A table of effective electron mass, effective hole mass and minimum direct gap for crystals of space group P2_1/m

The following table gives 6 crystals of space group P2_1/m together with their effective electron mass, effective hole mass and minimum direct gap, as obtained from PBE calculations run in CP2K. Keep in mind that a different method, PBEsol, was used to relax the crystal structures before these calculations were done. The column with the mean atomic mass follows from the formula alone, not from the calculations.

| crystal | electron mass (mₑ) | hole mass (mₑ) | mean atomic mass (u) | minimum direct gap (eV) |
|---|---|---|---|---|
| Cs2HfS3 | 0.689 | 1.0 | 90.08 | 1.5 |
| SrSnO2 | 0.968 | 2.8 | 59.58 | 1.9 |
| BaTiAl2O6 | 1.000 | 1.4 | 33.52 | 2.0 |
| BaHfAl2O6 | 0.700 | 1.5 | 46.58 | 2.4 |
| BaZrAl2O6 | 0.648 | 1.5 | 37.85 | 2.7 |
| Y2Si2O7 | 0.485 | 4.3 | 31.45 | 5.6 |

The minimum direct gap ranges from 1.5 eV for Cs2HfS3 up to 5.6 eV for Y2Si2O7. A higher mean atomic mass and a smaller minimum direct gap tend to go together in these crystals, even if not every crystal fits the pattern. Not every pair follows this pattern. Compare BaHfAl2O6 and BaTiAl2O6: BaHfAl2O6 has the higher mean atomic mass, 46.58 u to 33.52 u, and still its minimum direct gap, 2.4 eV, is larger than the 2.0 eV of BaTiAl2O6.